# Films that contain nickel: calculated surface energy and maximum atomic orbital moment

The table below gives the surface energy and maximum atomic orbital moment for 8 films that contain nickel, all of them calculated with PBEsol+SOC in VASP. The structures used here had been relaxed with PBEsol in advance.

```
crystal       crystal structure    film  surface energy (J/m²)  max. orbital moment of an atom (μB)
Co4Ni(001)                 C2/m  10.5 Å                   3.10                                 0.12
CoNi(11-20)             WC type   3.7 Å                   2.87                                 0.10
FeNi3(311)           Cu3Au type   4.2 Å                   2.74                                 0.08
FeNi(110)                P4/mmm   3.5 Å                   2.68                                 0.07
AlNi3(311)           Cu3Au type   4.2 Å                   2.64                                 0.04
CoNi2(0001)               P-3m1   6.0 Å                   2.17                                 0.07
MnGaNi2(100)             I4/mmm   3.7 Å                   2.04                                 0.02
InNi3(10-10)           P6_3/mmc   4.6 Å                   1.53                                 0.04
```

- I observe a general tendency for the surface energy to be higher in crystals whose maximum atomic orbital moment is larger, with some exceptions.
- I find a departure from this tendency in CoNi2(0001) and AlNi3(311). The maximum atomic orbital moment is 0.07 μB for CoNi2(0001) and 0.04 μB for AlNi3(311), so it is larger for CoNi2(0001), yet the surface energy of CoNi2(0001), 2.17 J/m², is lower than the 2.64 J/m² of AlNi3(311).
- Of the crystals in the table, Co4Ni(001) has the largest maximum atomic orbital moment, 0.12 μB, and MnGaNi2(100) has the smallest, 0.02 μB.
- I find a mean maximum atomic orbital moment of 0.10 μB for the 3 crystals that contain cobalt, and of 0.05 μB for the rest.